### Calculated bulk modulus and maximum zone-centre phonon frequency without LO shift for crystals that contain arsenic

For 13 crystals that contain arsenic, bulk modulus and maximum zone-centre phonon frequency without LO shift were calculated with PET-OMat-S, using UPET. The table gives the results.

```
crystal              bulk modulus (GPa)  max. phonon at Γ, no LO shift (cm⁻¹)
CdSnAs2 (I-42d)                    42.3                                210.59
ScAs (rock salt)                   83.1                                217.91
BaCoNiAs2 (I-4m2)                  63.8                                246.83
Ga5SbAs4 (Cm)                      55.2                                248.52
VCrAs2 (P-3m1)                     74.5                                280.16
Zn2Sn2As3P (C2)                    54.8                                304.87
In5As2P3 (R3m)                     53.2                                307.57
In2Au2SbAs2P (Pmm2)                48.8                                326.59
ScAlAsP (Cc)                       63.8                                378.64
Al3SbAsP (Imm2)                    63.9                                391.65
Al2Ga4As5P (Cm)                    64.4                                401.00
Al2In3AsP4 (R3m)                   64.0                                437.37
CaAs2C (R-3m)                      26.4                               1086.02
```

Sorting by bulk modulus does not bring out any clear order in maximum zone-centre phonon frequency without LO shift. 83.1 GPa for ScAs is the highest bulk modulus listed. The lowest is 26.4 GPa, for CaAs2C.